## Calculated formation energy, density and volume per atom of crystals of space group P-3m1

For 7 crystals of space group P-3m1, the table gives the formation energy, density and volume per atom as calculated with PBE in the unnamed code. Only the mean atomic mass is taken directly from the formula.

| crystal | formation energy (eV/atom) | mean atomic mass (u) | density (g/cm³) | volume per atom (Å³) |
|---|---|---|---|---|
| Al3Cu2 | -0.17 | 41.6 | 4.615 | 15.0 |
| CoNiP2 | -0.46 | 44.9 | 6.070 | 12.3 |
| SrCd2P2 | -0.62 | 74.9 | 5.113 | 24.3 |
| SrCd2As2 | -0.64 | 92.5 | 5.808 | 26.4 |
| ScGaAu2Se4 | -0.66 | 103.1 | 6.645 | 25.8 |
| SrCd2Sb2 | -0.52 | 111.2 | 5.880 | 31.4 |
| Cs2RbGe3I9 | -0.94 | 114.1 | 4.417 | 42.9 |

The formation energy ranges from -0.94 eV/atom for Cs2RbGe3I9 to -0.17 eV/atom for Al3Cu2. As a tendency, crystals whose formation energy is higher have a lower mean atomic mass. An exception is SrCd2Sb2: its formation energy is higher than that of SrCd2As2 (-0.52 eV/atom against -0.64 eV/atom), yet its mean atomic mass is higher (111.2 u against 92.5 u). In the series SrCd2P2 -0.62 eV/atom, SrCd2As2 -0.64 eV/atom, SrCd2Sb2 -0.52 eV/atom, one element descends its group while the formation energy changes direction along the way.